Band gaps across crystals of space group P3m1

Here are band gaps for 8 crystals of space group P3m1. None of these are measured. They were calculated with revPBE in Quantum ESPRESSO. Geometry: relaxed with PBE before the calculations shown here. The mean atomic mass does not depend on the method. It follows from the formula.

| crystal | mean atomic mass (u) | band gap (eV) |
|---|---|---|
| Na3Li3P2 | 19 | 1.166 |
| Na3Li3As2 | 30 | 0.730 |
| MgZnO2 | 30 | 1.864 |
| MgZn2O3 | 34 | 1.467 |
| Na3Li3Sb2 | 42 | 0.985 |
| SiGe | 50 | 0.535 |
| TaC | 96 | 0.000 |
| In6Sb2As3P | 99 | 0.000 |

Going down a group gives this series: Na3Li3P2 1.166 eV, Na3Li3As2 0.730 eV, Na3Li3Sb2 0.985 eV. The band gap shows no steady trend. As a rule, a higher mean atomic mass comes with a smaller band gap. The rule is not strict. Compare MgZnO2 with Na3Li3P2. MgZnO2 has the higher mean atomic mass: 30 u against 19 u. Its band gap is larger, though: 1.864 eV against 1.166 eV.